Listed below are 11 films with (001) faces together with their electron affinity, mean nearest-neighbour distance, surface energy and band gap, as calculated with PBE in GPAW 26.7.0.

```
crystal,crystal structure,film,electron affinity (eV),mean nearest-neighbour distance (Å),surface energy (J/m²),band gap (eV)
KNa2AuO2(001),Pnnm,4.0 Å,0.86,2.1742,0.3,1.4
MgO(001),rock salt,4.2 Å,1.96,2.1265,0.9,3.3
CsAlBr4(001),Pnma,5.1 Å,2.30,2.5814,0.0,4.5
ZrSiO4(001),I4_1/a,10.6 Å,3.41,1.7501,0.8,4.0
ScTaO4(001),P2/c,7.7 Å,3.49,1.9377,1.3,3.0
AlPO4(001),P2_1,9.0 Å,4.01,1.5780,0.9,3.8
CsI3(001),Pnma,10.5 Å,4.12,3.1949,0.1,1.9
BaZrS3(001),Pnma,14.1 Å,4.62,2.5963,0.5,1.1
SnS2(001),Fd-3m,10.6 Å,5.10,2.5464,0.3,0.9
AlGaS3(001),C2/m,20.6 Å,5.16,2.3091,0.6,1.3
AlInO3(001),C2/m,5.9 Å,5.39,1.8452,1.2,1.1
```

There is a general tendency for the band gap to be smaller where the electron affinity is larger. A counterexample is provided by AlPO4(001) and KNa2AuO2(001). With an electron affinity of 4.01 eV, AlPO4(001) lies above KNa2AuO2(001) at 0.86 eV, but its band gap, at 3.8 eV, is larger than the 1.4 eV found for KNa2AuO2(001).